# Data set: density, Fermi velocity, maximum zone-centre phonon frequency without LO shift and density of states near the Fermi level of crystals of space group P4/mmm

This data set lists the density, Fermi velocity, maximum zone-centre phonon frequency without LO shift and density of states near the Fermi level of 7 crystals of space group P4/mmm, all calculated with r2SCAN in GPAW 26.7.0.

| crystal | density (g/cm³) | mean Fermi velocity (×10⁵ m/s) | max. phonon at Γ, no LO shift (cm⁻¹) | DOS within 0.2 eV of the Fermi level (states/eV per atom) |
|---|---|---|---|---|
| TaNbC2 | 11.076 | 9.0 | 599.0 | 0.3 |
| HfTaC2 | 13.527 | 8.5 | 634.8 | 0.3 |
| Al2Rh | 5.162 | 7.6 | 361.8 | 0.4 |
| AlCuPt2 | 14.399 | 6.8 | 253.0 | 0.2 |
| Al2CuRu | 6.921 | 6.7 | 361.9 | 0.4 |
| InSnTe2 | 6.528 | 6.4 | 99.1 | 0.4 |
| ZrHfSi2 | 6.965 | 4.2 | 352.8 | 0.2 |

As a rule, though not without exceptions, the crystals whose density of states near the Fermi level is higher are those whose density is lower. One departure from this trend is HfTaC2: its density of states near the Fermi level of 0.3 states/eV per atom is higher than that of ZrHfSi2 (0.2 states/eV per atom), yet its density, 13.527 g/cm³, is higher than the 6.965 g/cm³ of ZrHfSi2. The density ranges from 5.162 g/cm³ for Al2Rh up to 14.399 g/cm³ for AlCuPt2.